# Electron affinity and minimum direct gap for films that contain aluminium

The table lists electron affinity and minimum direct gap for 10 films that contain aluminium, calculated with r2SCAN+D4 in VASP. All crystal structures had first been relaxed with PBE.

| crystal | crystal structure | film | electron affinity (eV) | minimum direct gap (eV) |
|---|---|---|---|---|
| Al2O3(0001) | R-3c | 8.8 Å | 1.46 | 5.501 |
| AlP(110) | – | 8 Å, P at the surface | 4.27 | 2.112 |
| Al2AsP(110) | – | 8 Å, As at the surface | 4.23 | 1.986 |
| AlB2P3(110) | Cmc2_1 | 10.3 Å | 4.06 | 1.896 |
| Al5As2P3(100) | – | 8 Å, As at the surface | 4.22 | 1.708 |
| Al5SbAsP3(100) | – | 8 Å, Sb at the surface | 4.17 | 1.535 |
| Al4SbAs2P(11-20) | – | 8 Å, Sb at the surface | 4.19 | 1.506 |
| Al8BiSbAs4P2(11-20) | – | 8 Å, Bi at the surface | 4.07 | 1.468 |
| Al2PN(110) | – | 8 Å, N at the surface | 4.12 | 1.009 |
| Al2SbP(110) | – | 8 Å, Sb at the surface | 4.19 | 0.689 |

Here electron affinity says little about minimum direct gap. The minimum direct gap is largest for Al2O3(0001), at 5.501 eV, and smallest for Al2SbP(110), at 0.689 eV.